We calculated the band gaps for 8 crystals of two elements with PBE0@PBE in GPAW 26.7.0. The results are given in the table. The structures used here had first been relaxed with a different method, LDA. Only the mean atomic mass was independent of the calculations, being fixed by the formula of each crystal.

```
crystal	structure	mean atomic mass (u)	band gap (eV)
Lu2O3	P-3m1	79.59	7.06
Y2O3	P-3m1	45.16	6.76
HfO2	rutile	70.16	6.67
HfO2	fluorite	70.16	6.41
ZnO	wurtzite	40.69	3.38
GaP	wurtzite	50.35	2.86
K3P	P6_3/mmc	37.07	1.69
Si7Ge3	Cm	41.45	1.64
```

Of all entries, Lu2O3 had the largest band gap (7.06 eV) and Si7Ge3 the smallest band gap (1.64 eV). On the whole, the mean atomic mass was higher where the band gap was larger. Comparing Y2O3 with HfO2 (fluorite) gave a counterexample. The band gap of Y2O3, 6.76 eV, was larger than that of HfO2 (fluorite), 6.41 eV, whereas its mean atomic mass, 45.16 u, was lower than the 70.16 u found for HfO2 (fluorite). We split the table into the 5 crystals that contain oxygen and the others. The mean band gap was 6.06 eV for the first group and 2.06 eV for the second. For Y2O3 and HfO2 (rutile), the band gap hardly differed (6.76 eV against 6.67 eV), yet the mean atomic mass was 45.16 u for the first and 70.16 u for the second.